**Data for crystals of space group R-3m that contain tungsten: volume per atom, formation energy and density**

The table below lists the volume per atom, formation energy and density of 9 crystals of space group R-3m that contain tungsten, as calculated with LDA in SIESTA. It should be noted that the mean atomic mass is taken from the formula rather than from the calculations.

| crystal | mean atomic mass (u) | volume per atom (Å³) | formation energy (eV/atom) | density (g/cm³) |
|---|---|---|---|---|
| NbW | 138.37 | 16.67 | 0.45 | 13.79 |
| CuW | 123.69 | 13.55 | 0.43 | 15.15 |
| WMo | 139.90 | 15.68 | 0.41 | 14.82 |
| TaW | 182.39 | 16.69 | 0.34 | 18.15 |
| NiW | 121.27 | 12.94 | 0.25 | 15.56 |
| W2SiC | 101.94 | 12.46 | 0.03 | 13.59 |
| NbW3 | 161.11 | 15.78 | -0.07 | 16.96 |
| Nb2W3Mo3 | 128.15 | 15.69 | -0.07 | 13.56 |
| Ta2WB6 | 67.84 | 8.76 | -0.57 | 12.86 |

The largest volume per atom in the table is found for TaW (16.69 Å³), the smallest for Ta2WB6 (8.76 Å³). Crystals with a higher mean atomic mass mostly have a larger volume per atom as well.

This does not hold for WMo and NbW. The mean atomic mass of WMo is higher (139.90 u against 138.37 u), but its volume per atom is smaller (15.68 Å³ against 16.67 Å³). A mean volume per atom of 16.05 Å³ is found for the 3 crystals that contain niobium, compared with 13.35 Å³ for the rest.